## Table of volume per atom and formation energy for crystals that contain tin

The volume per atom and formation energy given here for 11 crystals that contain tin were calculated, with MACE-MPA-0 as the method and MACE 0.3.16 as the code.

```
crystal            volume per atom (Å³)  formation energy (eV/atom)
Cu4AuSn (C2)                     14.690                      −0.004
Ta3Mn3Sn2 (P-6m2)                17.263                       0.107
HfSn3Se8 (P1)                    25.541                      −0.442
TaSn2BiO6 (Fm-3m)                15.658                      −1.710
Pt5SiSn (P4/mmm)                 16.260                      −0.542
Si6GeSn2C3 (Cm)                  17.307                       0.344
Si4Sn (C2/m)                     23.067                       0.081
SiGeSn2Se8 (Pmmm)                26.008                      −0.047
SnPb2Se2S (Immm)                 28.521                      −0.513
Zn2SnO4 (spinel)                 11.966                      −1.562
NbSn2BiO6 (Amm2)                 17.482                      −1.789
```

We see no clear connection between the volume per atom and the formation energy among these crystals. The largest volume per atom belongs to SnPb2Se2S, at 28.521 Å³. The smallest belongs to Zn2SnO4, at 11.966 Å³. If we take only the 3 crystals that contain selenium, the mean volume per atom is 26.690 Å³, compared with 16.712 Å³ for the remaining ones. Ta3Mn3Sn2 and NbSn2BiO6 have nearly the same volume per atom (17.263 Å³ and 17.482 Å³), but clearly different formation energy: 0.107 eV/atom against −1.789 eV/atom. Not every crystal here is known to be makeable. Calculations of this kind cannot show that, and some of these crystals exist only on paper.